The formation energy, density of states near the Fermi level and lattice parameter a below were calculated for 9 crystals with the cubic Laves structure with PBEsol, using VASP.

```
crystal  formation energy (eV/atom)  DOS within 0.2 eV of the Fermi level (states/eV per atom)   a (Å)
Li2La                         0.125                                                      1.383  8.4656
TiW2                          0.049                                                      0.438  7.4061
ThMg2                         0.026                                                      0.893  8.4655
TiMo2                         0.012                                                      0.576  7.3403
SrLi2                         0.005                                                      0.999  9.0884
TiCr2                        -0.116                                                      0.545  6.7743
ThOs2                        -0.230                                                      0.852  7.6414
YIr2                         -0.798                                                      0.609  7.4950
ThIr2                        -0.810                                                      0.959  7.6223
```

A higher density of states near the Fermi level tends to go with a larger lattice parameter a. Against this tendency, the density of states near the Fermi level of Li2La exceeds that of SrLi2 (1.383 states/eV per atom against 0.999 states/eV per atom), while its lattice parameter a is smaller: 8.4656 Å against 9.0884 Å. The lattice parameter a is largest for SrLi2, at 9.0884 Å, and smallest for TiCr2, at 6.7743 Å.